Listed here are 13 crystals that contain palladium together with their Fermi velocity and density of states near the Fermi level, which were obtained from PBEsol calculations in Elk 10.4.9. Structural relaxation had been carried out separately with PBE, prior to the calculations reported here. No calculation is involved in the mean atomic mass, which follows from the composition given by the formula.

| crystal | structure | mean Fermi velocity (×10⁵ m/s) | mean atomic mass (u) | DOS within 0.2 eV of the Fermi level (states/eV per atom) |
|---|---|---|---|---|
| Au3Pd | Cu3Au type | 8.0 | 174.33 | 0.3 |
| YbPdBi | half-Heusler | 1.2 | 162.82 | 2.2 |
| DyPdBi | half-Heusler | 0.5 | 159.30 | 2.9 |
| AgAu2Pd | F-43m | 8.9 | 152.06 | 0.3 |
| AuPd3 | R-3m | 2.6 | 129.06 | 1.7 |
| Zn2PdPt | P4/mmm | 7.8 | 108.06 | 0.3 |
| NbPd3 | I4/mmm | 4.4 | 103.04 | 0.5 |
| ScInPd2 | Heusler | 6.4 | 93.15 | 0.5 |
| ScPd3 | Cu3Au type | 3.7 | 91.05 | 0.7 |
| FePd | CsCl type | 2.2 | 81.13 | 2.5 |
| Pd2Si | antifluorite | 5.5 | 80.31 | 0.6 |
| LiGa2Pd | Heusler | 10.0 | 63.20 | 0.3 |
| PdC | rock salt | 5.8 | 59.22 | 0.6 |

Crystals with a higher Fermi velocity tend to have a lower density of states near the Fermi level. This does not hold for PdC compared with NbPd3. With a higher Fermi velocity, 5.8 ×10⁵ m/s versus 4.4 ×10⁵ m/s, PdC nonetheless has a higher density of states near the Fermi level, 0.6 states/eV per atom versus 0.5 states/eV per atom.